**The density and volume per atom of crystals that contain nitrogen**

The table below lists the calculated density and volume per atom of 14 crystals that contain nitrogen, obtained with HSE06 in VASP.

```
crystal,density (g/cm³),volume per atom (Å³)
KN3 (R-3m),1.612,20.89
Li6I3N (P-3m1),3.681,19.68
Al3Ga5P4N4 (P1),4.180,15.13
BaNbNO2 (P4mm),6.296,14.57
LuYN2 (P-3m1),8.635,14.03
SrNbNO2 (P4mm),5.372,14.00
CuSbN2 (I-42d),6.622,13.37
Sc2GaInN4 (P4mm),6.096,11.25
YAl2InN4 (P2/m),6.033,10.79
Sc3AlN4 (Cmmm),4.250,10.64
NbN (WC type),8.347,10.63
Ga3BN4 (P-43m),5.871,9.76
B2PN (P-4m2),3.222,8.58
SiC3N4 (Pm),3.385,7.37
```

Of all entries, LuYN2 shows the highest density, 8.635 g/cm³, and KN3 the lowest, 1.612 g/cm³. We find no consistent pattern linking the volume per atom to the density in this table. In g/cm³, the density is 1.6605 times the mean atomic mass in u divided by the volume per atom in Å³. Splitting the table helps here: the 3 crystals that contain niobium average 6.672 g/cm³ in density, the remaining ones 4.872 g/cm³.